# Calculated values for crystals of four elements, transverse speed of sound and bulk modulus

This memo covers 17 crystals of four elements. Their transverse speed of sound and bulk modulus come from PET-OMat-S calculations run in UPET and are given in the table that follows.

| crystal | structure | transverse speed of sound (km/s) | bulk modulus (GPa) |
|---|---|---|---|
| NbWMoC3 | Amm2 | 4.423 | 329.5 |
| ZnCd2Hg2Se5 | Imm2 | 1.626 | 44.8 |
| Ba2Mg4PbSb3 | P-4m2 | 1.520 | 34.7 |
| MnFe2Ni5Pt4 | Pmmm | 2.573 | 176.8 |
| Zr10CuAuSn6 | P-31m | 2.752 | 107.3 |
| Ti2Al6CuPt3 | Cmmm | 2.483 | 143.8 |
| MgZn3Si4N8 | P1 | 5.142 | 180.9 |
| LiMnAsO4 | I-4 | 2.260 | 49.8 |
| Cu2AuAsS4 | P-42m | 1.885 | 70.2 |
| InCuAuSb | P3m1 | 1.516 | 79.2 |
| NaLi2LaP2 | P-3m1 | 3.464 | 49.5 |
| Zr2Hf4CN5 | Cm | 3.567 | 242.4 |
| ZrHfInC | P-6m2 | 2.944 | 116.5 |
| Sc4AlGa3N8 | P3m1 | 3.898 | 149.2 |
| Hf5P2CN2 | Cm | 3.001 | 177.6 |
| AlGa2AsP2 | I-4m2 | 3.407 | 72.1 |
| GaTlAsP | Pmm2 | 2.159 | 52.6 |

- The table shows a positive tendency between transverse speed of sound and bulk modulus. A higher transverse speed of sound mostly comes with a higher bulk modulus.
- NaLi2LaP2 and Ti2Al6CuPt3 go against this tendency. The transverse speed of sound of NaLi2LaP2 (3.464 km/s) is higher than that of Ti2Al6CuPt3 (2.483 km/s), yet its bulk modulus (49.5 GPa) is lower than the bulk modulus of Ti2Al6CuPt3 (143.8 GPa).
- A second exception is LiMnAsO4, which has a higher transverse speed of sound than InCuAuSb (2.260 km/s against 1.516 km/s), yet its bulk modulus is lower than that of InCuAuSb (49.8 GPa against 79.2 GPa).
- Splitting the table by whether the crystals contain nitrogen gives a mean transverse speed of sound of 3.902 km/s for those 4 crystals and 2.539 km/s for the rest.
- Of the crystals listed, MgZn3Si4N8 has the highest transverse speed of sound (5.142 km/s) and InCuAuSb has the lowest transverse speed of sound (1.516 km/s).